### Table of effective electron mass and minimum direct gap for crystals that contain gold

The table lists the effective electron mass and minimum direct gap of 6 crystals that contain gold, calculated with GLLB-SC in GPAW 26.7.0. The calculations start from structures relaxed earlier with r2SCAN. The mean atomic mass comes from the formula, not from the calculations.

| crystal | structure | electron mass (mₑ) | mean atomic mass (u) | minimum direct gap (eV) |
|---|---|---|---|---|
| AuCl | I4_1/amd | 1.25 | 116.2 | 3.15 |
| AuBr | I4_1/amd | 0.81 | 138.4 | 3.44 |
| CsAu | CsCl type | 0.31 | 164.9 | 3.51 |
| NaAuBr2 | R-3m | 0.30 | 94.9 | 2.30 |
| Au2O3 | Fdd2 | 0.98 | 88.4 | 2.20 |
| AuF | I4_1/amd | 1.77 | 108.0 | 1.24 |

No crystal in the table exceeds the minimum direct gap of CsAu (3.51 eV), and none falls below that of AuF (1.24 eV). A larger minimum direct gap mostly goes with a higher mean atomic mass. The tendency does not hold for NaAuBr2 and AuF: the minimum direct gap of NaAuBr2 is larger (2.30 eV against 1.24 eV), but its mean atomic mass, 94.9 u, is lower than that of AuF, 108.0 u. Along the series AuF 1.24 eV, AuCl 3.15 eV, AuBr 3.44 eV, in which one element moves down its group, the minimum direct gap rises at every step.